All values below are calculated results, not measurements: maximum atomic spin moment, formation energy and elastic constant C11 of 8 crystals that contain iron, obtained with BEEF-vdW using VASP.

```
crystal  structure  max. spin moment of an atom (μB)  formation energy (eV/atom)  C11 (GPa)
AlFe     CsCl type                             0.714                     -0.3251        251
GaFeCo2    Heusler                             2.778                     -0.2303        245
Fe2CoGe      F-43m                             2.674                     -0.1481        237
ZnFeCo2    Heusler                             2.667                     -0.0419        194
Fe2CoSn      F-43m                             2.740                      0.0196        185
InFeCo2    Heusler                             2.846                      0.0710        198
FeCo2Pb    Heusler                             3.000                      0.3392        163
Fe2CoPb      F-43m                             2.788                      0.3797        141
```

As elastic constant C11 goes up, formation energy mostly goes down: entries with a higher elastic constant C11 usually show a lower formation energy. InFeCo2 goes against this: its elastic constant C11 is higher than that of ZnFeCo2 (198 GPa against 194 GPa), yet its formation energy is higher (0.0710 eV/atom against -0.0419 eV/atom). The substitution series Fe2CoGe 237 GPa, Fe2CoSn 185 GPa, Fe2CoPb 141 GPa shows elastic constant C11 falling with every step down the group. Of all entries, AlFe has the highest elastic constant C11, at 251 GPa. Fe2CoPb has the lowest, at 141 GPa.